Calculated band gaps for crystals of three elements

The band gaps of 13 crystals of three elements follow. They were calculated with VASP, using r2SCAN+D4. The geometries come from an earlier relaxation with PBEsol. Unlike the other columns, the mean atomic mass follows from the formula.

| crystal | band gap (eV) | mean atomic mass (u) |
|---|---|---|
| AlGa2P3 (I-4m2) | 1.89 | 43 |
| GaInS3 (R32) | 0.99 | 56 |
| InAgS2 (P-4m2) | 0.60 | 72 |
| Hg4TeS3 (I-42m) | 0.00 | 128 |
| CsAuCl3 (I4/mmm) | 0.59 | 87 |
| MgZn2O3 (Cmc2_1) | 1.99 | 34 |
| Mg6AgAu (I4/mmm) | 0.00 | 56 |
| Mg3CdO4 (Pm-3m) | 1.82 | 31 |
| Cs2TeI6 (Fm-3m) | 1.44 | 128 |
| GaAlAs2 (R3m) | 1.47 | 62 |
| Al3InSb4 (Pm-3m) | 0.00 | 85 |
| Na3SbS3 (R3c) | 2.80 | 41 |
| KBiS2 (R-3m) | 1.81 | 78 |

There is a negative tendency. Where the mean atomic mass is higher, the band gap is mostly smaller. Not every pair fits. For Cs2TeI6 the mean atomic mass is 128 u and the band gap is 1.44 eV. For Mg6AgAu they are 56 u and 0.00 eV. The band gap of Cs2TeI6 is larger, although its mean atomic mass is higher.

KBiS2 is also an exception. Its mean atomic mass is higher than that of GaInS3, 78 u against 56 u. Yet its band gap is larger: 1.81 eV against 0.99 eV. Split the table. The 3 crystals that contain indium average 0.53 eV in band gap. The others average 1.38 eV.